I calculated the lattice parameter b, lattice parameter c, Fermi velocity and mean nearest-neighbour distance of 6 crystals of space group P2/m with revPBE, using SIESTA, and the values are collected below.

| crystal | b (Å) | c (Å) | mean Fermi velocity (×10⁵ m/s) | mean nearest-neighbour distance (Å) |
|---|---|---|---|---|
| ScVMo2 | 4.3769 | 5.4508 | 3.5 | 2.7013 |
| TiNbMo2 | 4.4554 | 5.3503 | 3.7 | 2.7495 |
| NbVMo2 | 4.4320 | 5.2634 | 4.9 | 2.7151 |
| TaNbMo2 | 4.5182 | 5.3913 | 5.7 | 2.7809 |
| NbWMo2 | 4.5239 | 5.3378 | 7.1 | 2.7716 |
| TaWMo2 | 4.5174 | 5.3341 | 7.3 | 2.7684 |

The lattice parameter b and the Fermi velocity tend to go together: a larger lattice parameter b mostly comes with a higher Fermi velocity. TiNbMo2 and NbVMo2 go against this. TiNbMo2 has the larger lattice parameter b of the two (4.4554 Å against 4.4320 Å), but its Fermi velocity of 3.7 ×10⁵ m/s is lower than the 4.9 ×10⁵ m/s of NbVMo2. The highest Fermi velocity I found is that of TaWMo2 (7.3 ×10⁵ m/s). The lowest Fermi velocity is that of ScVMo2 (3.5 ×10⁵ m/s).